Computed maximum atomic spin moment and degree of spin polarisation near the Fermi level, crystals of two elements

Calculations with LDA in CP2K gave the maximum atomic spin moment and degree of spin polarisation near the Fermi level shown below for 11 crystals of two elements. The crystal structures were relaxed beforehand with a different method, PBE. No calculation is needed for the mean atomic mass, which follows from the formula.

```
crystal	max. spin moment of an atom (μB)	mean atomic mass (u)	degree of spin polarisation (%)
CrSe (wurtzite)	4.1	65	100.00
CrSe (zinc blende)	4.1	65	100.00
CoAg (WC type)	1.8	83	76.94
FeCo (Cmmm)	2.7	57	65.23
Fe5Ni2 (C2/m)	2.8	57	63.46
MnPb (P2_13)	4.1	131	45.49
CrSe (NiAs type)	4.0	65	41.72
FeGe (P6/mmm)	1.5	64	35.77
ScNi5 (P6/mmm)	0.4	56	32.48
ZrNi5 (F-43m)	0.3	64	26.27
Mn3Sn (P6_3/mmc)	2.0	71	10.80
```

The maximum atomic spin moment and the degree of spin polarisation near the Fermi level tend to rise together. Where the maximum atomic spin moment is larger, the degree of spin polarisation near the Fermi level is mostly higher. Compare CrSe (NiAs type) and CoAg. The maximum atomic spin moment is 4.0 μB for CrSe (NiAs type) and 1.8 μB for CoAg, and the degree of spin polarisation near the Fermi level is 41.72 % for CrSe (NiAs type) and 76.94 % for CoAg. The crystal with the larger maximum atomic spin moment thus has the lower degree of spin polarisation near the Fermi level, against the tendency. The comparison of MnPb with FeCo gives another exception. The values of maximum atomic spin moment are 4.1 μB for MnPb and 2.7 μB for FeCo, and those of degree of spin polarisation near the Fermi level are 45.49 % and 65.23 %. The maximum atomic spin moment of MnPb is thus larger, while its degree of spin polarisation near the Fermi level is lower. Mean maximum atomic spin moment: 4.1 μB for the 3 crystals that contain selenium, 1.9 μB for the rest.